### Crystals that contain silicon: bulk modulus, shear modulus and density

The table below lists the bulk modulus, shear modulus and density of 7 crystals that contain silicon, all calculated with r2SCAN in the unnamed plane-wave code.

```
crystal            bulk modulus (GPa)  shear modulus (GPa)  density (g/cm³)
CdSiAs2 (I-42d)                  68.3                34.72             5.03
ZnAlGaSiAs4 (I-4)                75.5                47.25             4.59
SiCO4 (C222_1)                   61.8                70.46             2.87
HfTiSi4 (F222)                  142.7               113.07             6.23
HfSi2SnO8 (Cmmm)                261.6               140.87             6.66
MoSiGe (P4/nmm)                 193.5               169.06             7.66
W2Si3Ge (Amm2)                  222.2               195.38            10.51
```

- Of all the entries, W2Si3Ge shows the highest density (10.51 g/cm³) and SiCO4 the lowest (2.87 g/cm³).
- On the whole, a higher density goes along with a higher shear modulus in this set.
- The trend breaks for CdSiAs2 relative to SiCO4, where a higher density (5.03 g/cm³ rather than 2.87 g/cm³) comes with a shear modulus that is lower, namely 34.72 GPa rather than 70.46 GPa.